Here are 9 crystals of three elements with their c-axis thermal expansion coefficient at 300 K and transverse speed of sound. None of these numbers were measured. They come from PBEsol calculations run in VASP.

```
crystal	c-axis thermal expansion coefficient at 300 K (×10⁻⁶/K)	transverse speed of sound (km/s)
BaLiSb (P6_3/mmc)	-2	2.287
Al2BAs3 (P3m1)	2	3.407
ZrCO4 (I4_1/amd)	2	4.762
Ga4AsP3 (R3m)	5	3.366
Hf2CN (P4/mmm)	6	3.929
CuPtSb2 (P-3m1)	7	1.795
TiAlRu2 (P4/mmm)	7	3.531
ZrSiS (P4/nmm)	9	4.352
Cd3SnTe4 (P4/mmm)	16	1.834
```

At the top for transverse speed of sound stands ZrCO4, with 4.762 km/s. At the bottom stands CuPtSb2, with 1.795 km/s. In this set, the c-axis thermal expansion coefficient at 300 K does not track the transverse speed of sound. The two seem unrelated.